Ionisation energy, minimum direct gap and electron affinity for a set of films that contain silicon

Here are the ionisation energy, minimum direct gap and electron affinity for 8 films that contain silicon. All values were calculated with HSE06, using VASP. Before these calculations, the structures had been relaxed with PBEsol.

| crystal | crystal structure | film | ionisation energy (eV) | minimum direct gap (eV) | electron affinity (eV) |
|---|---|---|---|---|---|
| SiGeO4(110) | I4_1md | 8.6 Å | 9.8 | 4.96 | 4.848 |
| SnSiO4(010) | P2_1/c | 6.8 Å | 9.1 | 3.77 | 5.349 |
| SiO2(100) | Pna2_1 | 10.2 Å | 8.0 | 3.99 | 4.018 |
| Lu2Si2O7(110) | C2/m | 10.6 Å | 7.8 | 5.77 | 2.068 |
| Si2N2O(010) | Cmc2_1 | 11.0 Å | 7.5 | 4.74 | 2.911 |
| TiSiO4(110) | Imm2 | 9.7 Å | 7.1 | 1.99 | 5.072 |
| Si5Ge(100) | Imm2 | 3.9 Å, H-capped | 5.6 | 2.92 | 2.639 |
| SiSn(001) | Pmma | 18.1 Å, H-capped | 4.5 | 0.62 | 3.842 |

The lowest ionisation energy belongs to SiSn(001), at 4.5 eV. The highest belongs to SiGeO4(110), at 9.8 eV. There is a general tendency for the ionisation energy and the minimum direct gap to rise together, though not in every case. Compare SnSiO4(010) and Lu2Si2O7(110): the ionisation energy is higher for SnSiO4(010) (9.1 eV, against 7.8 eV), but the minimum direct gap is smaller (3.77 eV, against 5.77 eV).